### Crystals of three elements: band gaps

Below are calculated band gaps for 9 crystals of three elements. Method: rSCAN, program: VASP. The crystal structures were relaxed with PBEsol beforehand. The mean atomic mass is simply taken from each formula and isn't part of the calculated results.

```
crystal  structure  band gap (eV)  mean atomic mass (u)
LiAgS         Cmcm          2.054                  49.0
SiGeO4       F-43m          4.988                  27.5
GaInAg6     P4/mmm          0.000                 104.0
MgZrBi2       R-3m          0.000                 133.4
AlCuCl4      P-42c          3.091                  38.7
CsMgCl3   P6_3/mmc          6.145                  52.7
WMoN2        P-3m1          0.000                  77.0
ZnSiAs2      I-42d          1.397                  60.8
ZrSiSe4      P-4m2          0.000                  72.5
```

Crystals with a larger band gap mostly have a lower mean atomic mass, though not in every case. This does not hold for CsMgCl3 and AlCuCl4, though: the band gap of CsMgCl3 is larger (6.145 eV compared with 3.091 eV), yet its mean atomic mass is higher than that of AlCuCl4 (52.7 u compared with 38.7 u).